Below are volume per atom and formation energy for 14 crystals that contain boron. The values come from PET-OMAD-S calculations run in UPET. The formula alone gives the mean atomic mass. It is not an output of the calculations.

```json
[
  {"crystal": "AlB2N3", "structure": "R32", "volume per atom (Å³)": 9.388, "mean atomic mass (u)": 15, "formation energy (eV/atom)": -0.8756},
  {"crystal": "B4AsN3", "structure": "P3m1", "volume per atom (Å³)": 7.501, "mean atomic mass (u)": 20, "formation energy (eV/atom)": -0.4863},
  {"crystal": "BP", "structure": "wurtzite", "volume per atom (Å³)": 11.556, "mean atomic mass (u)": 21, "formation energy (eV/atom)": -0.4279},
  {"crystal": "NbV2B6", "structure": "R-3m", "volume per atom (Å³)": 8.210, "mean atomic mass (u)": 29, "formation energy (eV/atom)": -0.7578},
  {"crystal": "VB", "structure": "Cmcm", "volume per atom (Å³)": 8.861, "mean atomic mass (u)": 31, "formation energy (eV/atom)": -0.9046},
  {"crystal": "InBN2", "structure": "Cm", "volume per atom (Å³)": 10.117, "mean atomic mass (u)": 38, "formation energy (eV/atom)": -0.0559},
  {"crystal": "B4Sb2AsP", "structure": "Cm", "volume per atom (Å³)": 14.957, "mean atomic mass (u)": 49, "formation energy (eV/atom)": 0.1253},
  {"crystal": "InSiB", "structure": "P6_3/mmc", "volume per atom (Å³)": 17.067, "mean atomic mass (u)": 51, "formation energy (eV/atom)": 0.3245},
  {"crystal": "In2B2SbP3", "structure": "Cmm2", "volume per atom (Å³)": 19.105, "mean atomic mass (u)": 58, "formation energy (eV/atom)": 0.1386},
  {"crystal": "Cd3Ge3B2C2", "structure": "P-6m2", "volume per atom (Å³)": 15.251, "mean atomic mass (u)": 60, "formation energy (eV/atom)": 0.8861},
  {"crystal": "TaNb2WB4", "structure": "R3m", "volume per atom (Å³)": 11.706, "mean atomic mass (u)": 74, "formation energy (eV/atom)": -0.5136},
  {"crystal": "InB3Sb4", "structure": "R3m", "volume per atom (Å³)": 21.216, "mean atomic mass (u)": 79, "formation energy (eV/atom)": 0.3832},
  {"crystal": "Ga3InB2Sb6", "structure": "P3m1", "volume per atom (Å³)": 25.521, "mean atomic mass (u)": 90, "formation energy (eV/atom)": 0.2195},
  {"crystal": "PtB", "structure": "P6_3/mmc", "volume per atom (Å³)": 10.941, "mean atomic mass (u)": 103, "formation energy (eV/atom)": 0.1114}
]
```

As a rule, where the formation energy is higher, the volume per atom is larger too. The tendency does not always hold. For B4AsN3, the formation energy is higher than for AlB2N3 (-0.4863 eV/atom against -0.8756 eV/atom), and still its volume per atom is smaller (7.501 Å³ against 9.388 Å³). The formation energy ranges from -0.9046 eV/atom for VB to 0.8861 eV/atom for Cd3Ge3B2C2.

Calculations of this kind do not show whether all these crystals can be made. Some exist only on paper.